## Table of minimum optical phonon frequencies for crystals of three elements

Calculations with PET-OMat-S+D3(BJ) in UPET supplied the minimum optical phonon frequencies shown below for 9 crystals of three elements. The mean atomic mass is not a calculated result but follows directly from the formula.

```json
[
  {"crystal": "RbLiSe", "structure": "P4/nmm", "min. optical phonon at Γ (cm⁻¹)": 70.9, "mean atomic mass (u)": 57.1},
  {"crystal": "Ga4SbAs5", "structure": "I-4", "min. optical phonon at Γ (cm⁻¹)": 61.1, "mean atomic mass (u)": 77.5},
  {"crystal": "Cs2TiCl6", "structure": "Fm-3m", "min. optical phonon at Γ (cm⁻¹)": 50.7, "mean atomic mass (u)": 58.5},
  {"crystal": "WTeS", "structure": "R3m", "min. optical phonon at Γ (cm⁻¹)": 159.1, "mean atomic mass (u)": 114.5},
  {"crystal": "W2MoSi6", "structure": "C222", "min. optical phonon at Γ (cm⁻¹)": 147.7, "mean atomic mass (u)": 70.2},
  {"crystal": "Sb4Te3Se3", "structure": "C2/m", "min. optical phonon at Γ (cm⁻¹)": 53.2, "mean atomic mass (u)": 110.7},
  {"crystal": "WSnO5", "structure": "I4mm", "min. optical phonon at Γ (cm⁻¹)": -154.8, "mean atomic mass (u)": 54.6},
  {"crystal": "YClO", "structure": "P4/nmm", "min. optical phonon at Γ (cm⁻¹)": 96.9, "mean atomic mass (u)": 46.8},
  {"crystal": "Sb2TeSe2", "structure": "R3m", "min. optical phonon at Γ (cm⁻¹)": 49.6, "mean atomic mass (u)": 105.8}
]
```

Of the crystals listed, WTeS has the highest minimum optical phonon frequency, at 159.1 cm⁻¹, and WSnO5 the lowest, at -154.8 cm⁻¹. Sorting the crystals by minimum optical phonon frequency leaves the mean atomic mass without any clear pattern. The phonon frequencies are tabulated with imaginary values shown as negative. A structure with a negative entry is not stable in this form.